# Tabulated elastic constant C44 and bulk modulus of crystals of four elements

This memo reports the elastic constant C44 and bulk modulus of 16 crystals of four elements. All values were calculated with MACE-MPA-0 using MACE 0.3.16. Whether all of these crystals can be made is not shown by calculations of this kind. Several may exist only on paper.

| crystal | C44 (GPa) | bulk modulus (GPa) |
|---|---|---|
| HfNbWC3 (P3m1) | 207.21 | 333.58 |
| TiNbVCo9 (P4mm) | 138.73 | 208.75 |
| TaCrAlC (P6_3mc) | 126.00 | 194.18 |
| Co2Ni2RuSi10 (R3m) | 47.86 | 171.12 |
| TaAlPb2O6 (Fm-3m) | 100.18 | 166.27 |
| VCoNiSi3 (R3m) | 62.26 | 157.19 |
| Ni6Cu2AuSn3 (P-3m1) | 28.91 | 153.09 |
| Zn4AlInO7 (P6_3/mmc) | 44.67 | 143.90 |
| B5Sb2AsP2 (R3m) | 51.11 | 139.78 |
| K2TaBiO6 (P4/mmm) | 60.26 | 110.81 |
| HfZn4SiO8 (I-4) | 36.33 | 102.56 |
| MgGeAsN (P3m1) | 23.03 | 80.53 |
| InBiC3N6 (R3c) | 19.30 | 65.82 |
| InBSbAs (R3m) | 18.61 | 56.11 |
| AlAgSeS (R3m) | 8.88 | 45.78 |
| Cs2AgSbI6 (P4/mmm) | 5.42 | 14.85 |

The bulk modulus ranges from 14.85 GPa for Cs2AgSbI6 to 333.58 GPa for HfNbWC3. A tendency is apparent: where the elastic constant C44 is higher, the bulk modulus is usually higher as well. The tendency is not followed by K2TaBiO6 and Ni6Cu2AuSn3. Here K2TaBiO6 has the higher elastic constant C44, 60.26 GPa compared with 28.91 GPa, while its bulk modulus of 110.81 GPa is lower than the value of 153.09 GPa for Ni6Cu2AuSn3. Another case of this kind is found in VCoNiSi3 and Co2Ni2RuSi10. The elastic constant C44 of VCoNiSi3, 62.26 GPa, is higher than that of Co2Ni2RuSi10, 47.86 GPa. Nevertheless, the bulk modulus of VCoNiSi3 (157.19 GPa) is lower than that of Co2Ni2RuSi10 (171.12 GPa). A mean bulk modulus of 197.86 GPa is obtained for the 3 crystals that contain carbon, against 119.29 GPa for all others.